## Films that contain platinum: work function and surface energy

For 10 films that contain platinum, we calculated work function and surface energy with PBE in CP2K 2026.2. The results are in the table.

```
crystal        crystal structure    film  work function (eV)  surface energy (J/m²)
PtRh(101)                 P4/mmm   6.8 Å               5.456                  1.866
Pt2B(10-10)             P6_3/mmc  10.2 Å               5.349                  1.251
Al2NiPt(100)              Pmn2_1   8.3 Å               4.863                  1.656
InAuPdPt(110)               Pmm2   4.8 Å               4.861                  0.906
AlPt(001)                  P2_13   4.9 Å               4.733                  1.410
PtSb2(001)                  Pa-3   9.8 Å               4.715                  0.747
GaPt(001)                  P2_13   9.9 Å               4.678                  1.001
BaPtSb(11-20)              P-6m2   9.2 Å               3.461                  0.652
LaInPt(10-10)              P-62m   6.7 Å               2.698                  1.065
Rb3PtO2(100)            P4_2/mnm   6.5 Å               1.995                  0.379
```

Crystals with a larger work function mostly have a higher surface energy as well. PtSb2(001) and LaInPt(10-10) break the trend. With 4.715 eV, the work function of PtSb2(001) is larger than the 2.698 eV of LaInPt(10-10). The surface energy of PtSb2(001) is lower, though: 0.747 J/m² against 1.065 J/m². In surface energy, Rb3PtO2(100) sits at the bottom with 0.379 J/m². PtRh(101) sits at the top with 1.866 J/m². Al2NiPt(100) and InAuPdPt(110) match closely in work function, at 4.863 eV and 4.861 eV. In surface energy they differ clearly, at 1.656 J/m² and 0.906 J/m².